The following table gives calculated heat capacity at 300 K, basal-plane product of resistivity and mean free path and Grüneisen parameter for 10 crystals of two elements. The calculations used PBEsol and were carried out with Quantum ESPRESSO 7.5.

| crystal | structure | isobaric heat capacity at 300 K (J/(K·mol of atoms)) | basal-plane product of resistivity and mean free path (×10⁻¹⁶ Ω m²) | Grüneisen parameter at 300 K |
|---|---|---|---|---|
| NbN | WC type | 18.32 | 50.641 | 1.5 |
| Sr2N | R-3m | 23.49 | 25.343 | 0.7 |
| MoP | WC type | 21.34 | 12.472 | 1.5 |
| RuO2 | rutile | 18.40 | 12.154 | 0.9 |
| CaPb | P4/mmm | 25.64 | 11.049 | 1.9 |
| AuPd | P4/mmm | 25.23 | 8.181 | 2.5 |
| Pd2Si | antifluorite | 23.48 | 7.504 | 2.0 |
| CuIr | WC type | 25.04 | 5.815 | 2.3 |
| LiIr | WC type | 22.31 | 5.273 | 1.5 |
| PdRu | P4/mmm | 25.26 | 4.533 | 2.8 |

Within the table, the basal-plane product of resistivity and mean free path is largest for NbN, at 50.641 ×10⁻¹⁶ Ω m², and smallest for PdRu, at 4.533 ×10⁻¹⁶ Ω m². Crystals with a larger Grüneisen parameter tend to have a smaller basal-plane product of resistivity and mean free path, although the relation is not strict. One case that departs from this is AuPd, whose Grüneisen parameter of 2.5 exceeds the 1.5 of LiIr, while its basal-plane product of resistivity and mean free path of 8.181 ×10⁻¹⁶ Ω m² is larger than the 5.273 ×10⁻¹⁶ Ω m² of LiIr.